### Calculated elastic constant C13 and effective hole mass of crystals of space group I-4m2

The table lists the elastic constant C13 and effective hole mass of 18 crystals of space group I-4m2, calculated with PBEsol in the unnamed code.

```
crystal	C13 (GPa)	hole mass (mₑ)
Mg5Te4S	34.6	0.458
Be4CdTe5	40.7	0.313
Zn3Te2Se	43.5	0.185
Al2CuAsTe2	49.4	0.236
AlIn4As3P2	49.4	0.076
AlGa2As3	51.0	0.126
Al2CuAsSe2	58.4	0.306
Zn3Cd2SeS4	59.0	0.321
Zn5Se2S3	59.7	0.323
Cd5S4O	61.3	0.244
AlGa2P3	62.3	0.250
Al2CuPSe2	62.9	0.408
MgZn4O5	125.8	0.634
LaTaSiGeO8	133.0	1.196
YTaSi2O8	137.7	2.416
NbGaO4	142.5	1.211
ZrHfGe2O8	142.7	2.330
Ti2SiGeO8	172.2	2.015
```

The elastic constant C13 ranges from 34.6 GPa for Mg5Te4S to 172.2 GPa for Ti2SiGeO8. A higher elastic constant C13 is, for most entries, accompanied by a larger effective hole mass. This does not apply to every pair. Cd5S4O has a higher elastic constant C13 than Mg5Te4S (61.3 GPa and 34.6 GPa) and nevertheless a smaller effective hole mass (0.244 mₑ and 0.458 mₑ). The 3 crystals that contain germanium have a mean elastic constant C13 of 149.3 GPa, compared with 69.2 GPa for the others.

Calculations such as these cannot establish that every crystal listed can be made. Some of them exist only on paper.